The unnamed code was used to calculate the band gap, lattice parameter b, mean nearest-neighbour distance and density of 6 crystals of space group P2_1/c that contain arsenic with PBEsol, and the results were entered in the table.

```json
[
  {"crystal": "FeAsS", "band gap (eV)": 0.811, "b (Å)": 5.59, "mean nearest-neighbour distance (Å)": 2.222, "density (g/cm³)": 6.5},
  {"crystal": "FeAsSe", "band gap (eV)": 0.542, "b (Å)": 5.78, "mean nearest-neighbour distance (Å)": 2.311, "density (g/cm³)": 7.6},
  {"crystal": "RhAs2", "band gap (eV)": 0.267, "b (Å)": 6.07, "mean nearest-neighbour distance (Å)": 2.432, "density (g/cm³)": 8.2},
  {"crystal": "NiPtAs4", "band gap (eV)": 0.000, "b (Å)": 5.85, "mean nearest-neighbour distance (Å)": 2.391, "density (g/cm³)": 9.2},
  {"crystal": "OsAsS", "band gap (eV)": 1.227, "b (Å)": 5.89, "mean nearest-neighbour distance (Å)": 2.342, "density (g/cm³)": 10.2},
  {"crystal": "IrAs2", "band gap (eV)": 0.877, "b (Å)": 6.08, "mean nearest-neighbour distance (Å)": 2.437, "density (g/cm³)": 10.9}
]
```

The crystals with the larger mean nearest-neighbour distance generally also had the larger lattice parameter b. The tendency did not hold for NiPtAs4 and OsAsS. With a larger mean nearest-neighbour distance (2.391 Å against 2.342 Å), NiPtAs4 nevertheless had the smaller lattice parameter b of the two (5.85 Å against 5.89 Å). IrAs2 showed the largest mean nearest-neighbour distance in the table (2.437 Å), while the smallest mean nearest-neighbour distance, 2.222 Å, was found for FeAsS.